Listed here are 17 crystals of space group C2/m together with their volume per atom and formation energy. The calculations used PET-OMat-S as implemented in UPET. The mean atomic mass is not a calculated result. It follows from the formula.

| crystal | volume per atom (Å³) | formation energy (eV/atom) | mean atomic mass (u) |
|---|---|---|---|
| FeWB8 | 8.0 | -0.09 | 33 |
| Ti7C2N5 | 9.8 | -1.55 | 31 |
| W5Mo3N8 | 10.2 | -0.35 | 82 |
| HfVCr4C4 | 10.4 | -0.24 | 49 |
| Nb4CrN5 | 10.6 | -0.82 | 49 |
| ZrMo3N4 | 10.7 | -0.62 | 54 |
| ScGaN2 | 10.8 | -0.96 | 36 |
| Ni4Pd | 11.8 | 0.03 | 68 |
| Ta2Nb4C3 | 14.2 | -0.55 | 86 |
| Ta2Nb3P5 | 16.5 | -0.55 | 80 |
| NbMoAs4 | 16.7 | -0.17 | 81 |
| Al8PtRh2Ru | 17.2 | -0.65 | 60 |
| Au2P3 | 19.4 | -0.15 | 97 |
| Na2TaNbP4 | 19.5 | -0.50 | 55 |
| Ag2IBr | 27.1 | -0.36 | 106 |
| CsLiAu2S2 | 32.6 | -0.79 | 100 |
| Bi3Sb4I3 | 37.8 | -0.01 | 149 |

Crystals with a higher mean atomic mass mostly have a larger volume per atom as well. Compare W5Mo3N8 with Na2TaNbP4. W5Mo3N8 has the higher mean atomic mass, 82 u against 55 u, and still its volume per atom of 10.2 Å³ is smaller than the 19.5 Å³ of Na2TaNbP4. Volume per atom ranges from 8.0 Å³ for FeWB8 up to 37.8 Å³ for Bi3Sb4I3. The mean volume per atom is 10.4 Å³ among the 5 crystals that contain nitrogen and 19.3 Å³ among the others. Such calculations leave open whether all of these crystals can be made, since some exist only on paper.